# Computed values of band gap and formation energy for crystals of space group P2_1/m

Listed below are the calculated band gap and formation energy of 11 crystals of space group P2_1/m. All values come from rev-vdW-DF2 calculations carried out in Quantum ESPRESSO.

| crystal | band gap (eV) | formation energy (eV/atom) |
|---|---|---|
| PbCSNCl | 2.763 | -0.388 |
| Sn2SeS3 | 0.750 | -0.458 |
| HfPtSe4 | 0.518 | -0.853 |
| GeSnTeSe | 0.423 | -0.222 |
| Sn2TeSe | 0.304 | -0.370 |
| PtSnSe4 | 0.196 | -0.380 |
| ReWS4 | 0.000 | -0.699 |
| MoTe2 | 0.000 | -0.211 |
| TiSnTeSe3 | 0.000 | -0.614 |
| ReWTe4 | 0.000 | 0.027 |
| MoSe2 | 0.000 | -0.575 |

The formation energy is highest for ReWTe4, at 0.027 eV/atom, and lowest for HfPtSe4, at -0.853 eV/atom. In this set of crystals, the formation energy does not follow the band gap in any recognizable way. Separating the 5 crystals that contain tellurium from the rest gives a mean formation energy of -0.278 eV/atom for the former and -0.559 eV/atom for the latter.